## Crystals of space group I4/mmm: elastic constant C44, Debye temperature and Poisson's ratio

For 14 crystals of space group I4/mmm, elastic constant C44, Debye temperature and Poisson's ratio were calculated with PBE, using VASP 6.6.1.

| crystal | C44 (GPa) | elastic Debye temperature (K) | Poisson's ratio |
|---|---|---|---|
| Pd2Si | 45.0 | 293.7 | 0.38 |
| PtBi2 | 15.1 | 118.6 | 0.37 |
| Ni2RuSi6 | 73.1 | 418.5 | 0.36 |
| BaAg2Se2 | 12.5 | 185.6 | 0.33 |
| Hf2Zn | 97.3 | 267.1 | 0.28 |
| Ba2HfO4 | 46.2 | 370.4 | 0.27 |
| Na4BrCl3 | 11.5 | 272.7 | 0.25 |
| Sr4Bi2O | 21.1 | 216.2 | 0.23 |
| Sc2InN3 | 133.7 | 668.2 | 0.23 |
| Sr4Sb2O | 23.9 | 255.6 | 0.23 |
| Sc2GaN3 | 151.1 | 761.2 | 0.22 |
| Sc2AlN3 | 177.6 | 914.2 | 0.20 |
| YSc2N3 | 142.2 | 748.5 | 0.19 |
| TaAl3 | 103.1 | 508.6 | 0.19 |

A higher elastic constant C44 is mostly found in crystals whose Debye temperature is higher. Compare Na4BrCl3 and Sr4Bi2O: the Debye temperature is higher for Na4BrCl3 (272.7 K, against 216.2 K), but the elastic constant C44 is lower (11.5 GPa, against 21.1 GPa).